Here we report calculated formation energy, density of states near the Fermi level and volume per atom for 11 crystals of two elements. All values come from LDA calculations run in Quantum ESPRESSO.

```
crystal	formation energy (eV/atom)	DOS within 0.2 eV of the Fermi level (states/eV per atom)	volume per atom (Å³)
TaC (NiAs type)	-0.300	0.416	11.32
Al3Pd5 (Cmmm)	-0.872	0.336	13.80
CuMo3 (Cu3Au type)	0.176	0.571	13.96
PdSi (Pnma)	-0.628	0.272	14.26
GaPt (P2_13)	-0.665	0.201	14.39
Al3Pt (Pm-3n)	-0.535	0.318	14.71
TiAl2 (Cmcm)	-0.367	0.709	15.38
Nb3Si (Pm-3n)	-0.410	1.279	15.89
NbMo (Cmm2)	-0.070	0.610	15.97
TaAl (P-3m1)	-0.002	0.602	16.51
ZrSi (Pnma)	-1.027	0.255	16.92
```

Knowing the density of states near the Fermi level of a crystal in this set says little about its volume per atom.